**Crystals of space group P3m1 and their calculated volume per atom and density**

The following table summarizes the volume per atom and density of 8 crystals of space group P3m1, as calculated with the unnamed plane-wave code at the PBE level. The mean atomic mass in the table is not a result of the calculations but follows directly from the chemical formula.

| crystal | mean atomic mass (u) | volume per atom (Å³) | density (g/cm³) |
|---|---|---|---|
| Al3SiSe | 37.60 | 20.3 | 3.08 |
| Zn3S5 | 44.55 | 22.3 | 3.31 |
| CaTi2N2 | 32.77 | 13.3 | 4.08 |
| Al3Ga3N2 | 39.77 | 15.1 | 4.38 |
| Al3GaSb4 | 79.71 | 30.1 | 4.40 |
| Al2GaSb3 | 81.49 | 30.1 | 4.50 |
| ZnBe2Te3 | 77.70 | 24.9 | 5.18 |
| Zn3O | 53.03 | 14.3 | 6.15 |

A higher mean atomic mass is generally accompanied by a larger volume per atom, although the trend is not strict. A deviation is observed for Zn3O compared with Al3SiSe. Its mean atomic mass is higher (53.03 u against 37.60 u), but its volume per atom (14.3 Å³) is smaller than that of Al3SiSe (20.3 Å³).